Data on mean nearest-neighbour distance and formation energy for crystals that contain titanium

The table lists the mean nearest-neighbour distance and formation energy of 15 crystals that contain titanium, calculated with SevenNet-l3i5 in SevenNet 0.13.0. The mean atomic mass requires no calculation, as the formula determines it.

```
crystal,structure,mean nearest-neighbour distance (Å),mean atomic mass (u),formation energy (eV/atom)
CsLaTi2Te6,P-6m2,2.9549,113,-0.892
TiMo6,Fmmm,2.7189,89,-0.044
HfTiN,P-42_1m,2.1107,80,-1.280
HfTiPb2O6,P4mm,2.0596,74,-2.443
TiTaSi2Ge2,C2,2.6023,72,-0.427
TiNbAl2Co8,P3m1,2.4203,56,-0.345
Zr3Hf2Ti3N8,P2/m,2.1919,55,-1.721
Ba2SrTi3O9,Cm,2.0570,43,-3.108
HfTiF6,Fm-3m,2.0261,43,-3.451
ZrTiN2,P-3m1,2.2200,42,-1.386
Y3TiO6,P-62m,2.0688,41,-3.232
SrTi2SnO6,P4/mmm,2.1362,40,-2.662
Ti4V2MoN7,R3m,2.0849,35,-1.328
Ca2TiRuO6,I4/m,2.0567,33,-2.448
SrCaTi2O6,Fm-3m,2.1201,32,-3.112
```

Crystals with a higher formation energy tend to have a larger mean nearest-neighbour distance as well. Compared with SrCaTi2O6, HfTiPb2O6 has a higher formation energy, -2.443 eV/atom against -3.112 eV/atom, and nevertheless a smaller mean nearest-neighbour distance, 2.0596 Å against 2.1201 Å. Another counterexample involves HfTiN and Zr3Hf2Ti3N8. Although HfTiN has the higher formation energy of the two (-1.280 eV/atom against -1.721 eV/atom), its mean nearest-neighbour distance of 2.1107 Å is smaller than the value of 2.1919 Å for Zr3Hf2Ti3N8. The largest mean nearest-neighbour distance belongs to CsLaTi2Te6 (2.9549 Å), the smallest to HfTiF6 (2.0261 Å).